The table lists the change in volume per atom, maximum gap near the Fermi level and distance to the site's neighbours of 15 point defects in crystals that contain nitrogen, calculated with PBE in Quantum ESPRESSO.

\begin{tabular}{lrrrrr}
\hline
crystal & crystal structure & defect & change in volume (\%) & max. gap near the Fermi level (eV) & mean distance to neighbours (Å) \\
\hline
Si2GeN4 & R3m & S-doped, cell of 28 atoms & 5.3 & 0.9 & 2.234 \\
ScInN2 & P3m1 & C-doped, +3.6\% biaxial strain in the (0001) plane, cell of 36 atoms & 0.4 & 0.3 & 2.211 \\
Si5Ge7N16 & P1 & O-doped, cell of 28 atoms & 1.7 & 1.8 & 1.935 \\
YGa6InN8 & P-42m & Si-doped, cell of 32 atoms & -0.4 & 1.1 & 1.808 \\
Sc2InN3 & P-3m1 & Zn-doped, cell of 36 atoms & -1.0 & 0.6 & 2.314 \\
YSc2In2N5 & Cm & O-doped, cell of 30 atoms & 0.1 & 1.3 & 2.380 \\
Y2Sc2Al3N7 & R-3m & 14.3\% O & 2.3 & 0.4 & 2.282 \\
AlGa4In3N8 & Pm & 6.25\% C & 0.7 & 0.6 & 2.068 \\
Ga5InN6 & P3m1 & 6.67\% Si & -0.3 & 0.3 & 1.806 \\
BN & zinc blende & 12.5\% Zn & 11.2 & 3.5 & 1.806 \\
Sc2GaN3 & P-3m1 & Zr-doped, cell of 24 atoms & 0.6 & 0.7 & 2.233 \\
Al2B3PN4 & Imm2 & 6.67\% Si & 1.5 & 0.9 & 1.808 \\
Y2Sc2InN5 & R3m & 12.5\% Ti & -1.9 & 0.6 & 2.227 \\
Al2GaN3 & P6\_3mc & 4.17\% C & 0.5 & 2.5 & 1.968 \\
AlGa2N3 & R3 & 16.7\% S & 14.0 & 1.8 & 2.339 \\
\hline
\end{tabular}

Sorting by maximum gap near the Fermi level does not bring the distance to the site's neighbours into any clear order. The 6 crystals that contain scandium have a mean distance to the site's neighbours of 2.274 Å, against 1.975 Å for the others.